A table of mean nearest-neighbour distance and density for crystals of space group P-4m2 that contain nitrogen

This table covers 12 crystals of space group P-4m2 that contain nitrogen. For each, it gives the mean nearest-neighbour distance and density, calculated with PET-MAD-S 1.6+D3(BJ) in UPET. Some of these crystals exist only on paper. The calculations do not show whether all of them can be made.

| crystal | mean nearest-neighbour distance (Å) | density (g/cm³) |
|---|---|---|
| B2PN | 1.74 | 3.2 |
| ScAlN2 | 1.96 | 3.4 |
| AlBN2 | 1.69 | 3.4 |
| Sc2AlInN4 | 2.04 | 4.4 |
| GaAlN2 | 1.90 | 4.8 |
| Ga2PN | 2.12 | 5.0 |
| ScInN2 | 2.12 | 5.2 |
| GaBN2 | 1.70 | 5.4 |
| Ba2Ti2N3F3 | 2.18 | 5.7 |
| Ba2Zr2N3F3 | 2.29 | 5.9 |
| GaIn5N6 | 2.11 | 6.9 |
| Ba2Hf2N3F3 | 2.27 | 7.9 |

The density largely follows the mean nearest-neighbour distance. Crystals with a larger mean nearest-neighbour distance mostly show a higher density. Sc2AlInN4 and GaBN2 go against this trend. The mean nearest-neighbour distance of Sc2AlInN4 is larger (2.04 Å against 1.70 Å). Yet its density is lower: 4.4 g/cm³ against 5.4 g/cm³.